**Calculated density and Debye temperature of crystals that contain germanium**

For 10 crystals that contain germanium we give the density and Debye temperature. All values were computed with PET-OMat-S using UPET 0.3.1. Bear in mind that some of these crystals exist only on paper, and calculations like these cannot tell whether all of them can be made.

| crystal | structure | density (g/cm³) | elastic Debye temperature (K) |
|---|---|---|---|
| BaSrGe | half-Heusler | 4.021 | 152 |
| Li2GeSe3 | Imm2 | 3.690 | 198 |
| PdIrGe2 | P2_1 | 11.900 | 238 |
| PdPtGe2 | Pmc2_1 | 11.073 | 268 |
| IrRuSiGe | P2_1 | 11.310 | 271 |
| CoNi2PdSi2Ge2 | Pm | 7.420 | 396 |
| Ta5Nb5Ge6 | Cm | 11.062 | 404 |
| HfTiSi3Ge | Cm | 6.701 | 454 |
| Mn8Co4Si3Ge | P-43m | 7.625 | 555 |
| MgGeO3 | R-3 | 4.765 | 668 |

In this table the density and the Debye temperature show no clear relation. Crystals that contain palladium (3 of them) have an average density of 10.131 g/cm³, and the others one of 7.025 g/cm³.